Table of elastic constant C13 and volume per atom for crystals that contain silicon

This table covers 13 crystals that contain silicon. Their elastic constant C13 and volume per atom were obtained from calculations with PBEsol in the unnamed plane-wave code.

| crystal | C13 (GPa) | volume per atom (Å³) |
|---|---|---|
| NbMoSi (P3m1) | 176.8 | 16.14 |
| WSiN2 (P3m1) | 169.5 | 10.32 |
| VMo2SiC4 (P3m1) | 165.3 | 11.65 |
| MoSi2 (P6_222) | 130.7 | 13.22 |
| WSiC2 (R3m) | 125.7 | 11.51 |
| Zr2TiSi2 (P4/mbm) | 101.9 | 17.25 |
| NbWSi3Ge (P4mm) | 100.2 | 14.24 |
| ZrNiSi4 (R-3m) | 80.7 | 15.41 |
| HfNbSiC (P4/mmm) | 62.2 | 14.58 |
| BeCdSi2As4 (I-4) | 54.5 | 21.11 |
| Mg2SiGeSe6 (R3) | 37.7 | 21.59 |
| SrMg2Si2 (P-3m1) | 35.5 | 25.36 |
| Si3Ge3Sn2 (P3m1) | 30.4 | 24.43 |

SrMg2Si2 shows the largest volume per atom in the table (25.36 Å³), while WSiN2 shows the smallest volume per atom (10.32 Å³). As the elastic constant C13 increases, the volume per atom tends to decrease. Take NbMoSi and WSiC2. The elastic constant C13 of NbMoSi is higher, 176.8 GPa against 125.7 GPa, but its volume per atom, 16.14 Å³, is larger than that of WSiC2, 11.51 Å³.